Below are the mean nearest-neighbour distance and maximum atomic spin moment of 9 crystals of space group P-6m2 that contain nitrogen. All values were calculated with PBEsol, using VASP 6.6.1.

| crystal | mean nearest-neighbour distance (Å) | max. spin moment of an atom (μB) |
|---|---|---|
| GdYN2 | 2.317 | 6.8 |
| Sc2CoGeN4 | 1.980 | 1.7 |
| Sc2CrN2O2 | 2.018 | 1.4 |
| CrMoN2 | 2.070 | 1.0 |
| Sc2CoSiN4 | 1.919 | 0.9 |
| ScAlFe4N2 | 2.103 | 0.7 |
| Cu2NCl | 2.006 | 0.5 |
| HfTiN2 | 2.192 | 0.4 |
| Ta2Nb2CrN5 | 2.170 | 0.3 |

Highest value of maximum atomic spin moment: GdYN2, 6.8 μB. Lowest value: Ta2Nb2CrN5, 0.3 μB. The mean nearest-neighbour distance does not follow the maximum atomic spin moment in any evident way in this table.